Calculated values of densities for 9 crystals that contain platinum follow. Method: PBEsol. Program: VASP 6.6.1. Mean atomic masses follow from the formulas, not from the calculations.

| crystal | mean atomic mass (u) | density (g/cm³) |
|---|---|---|
| La2PtO4 (I4/mmm) | 76.7 | 8.7 |
| TiCuPtRu (Pmmm) | 101.9 | 12.5 |
| CaCu2Pt3 (Cmmm) | 125.4 | 12.7 |
| FeNi2Pt (Pmm2) | 92.1 | 12.8 |
| Al2PtIr (P4/mmm) | 110.3 | 13.2 |
| Cu2Pt (CdI2 type) | 107.4 | 13.9 |
| PdPt (P4/nmm) | 150.8 | 17.0 |
| PtRh (R-3m) | 149.0 | 17.3 |
| AuPt (Cmmm) | 196.0 | 20.2 |

The density ranges from 8.7 g/cm³ for La2PtO4 to 20.2 g/cm³ for AuPt. A higher mean atomic mass tends to go with a higher density. The tendency fails for CaCu2Pt3 compared with Cu2Pt: mean atomic mass 125.4 u against 107.4 u, yet density 12.7 g/cm³ against 13.9 g/cm³, so its density is lower despite its higher mean atomic mass. The lower density of CaCu2Pt3 follows from its volume per atom, 16.39 Å³ against 12.84 Å³ for Cu2Pt, which outweighs its heavier atoms.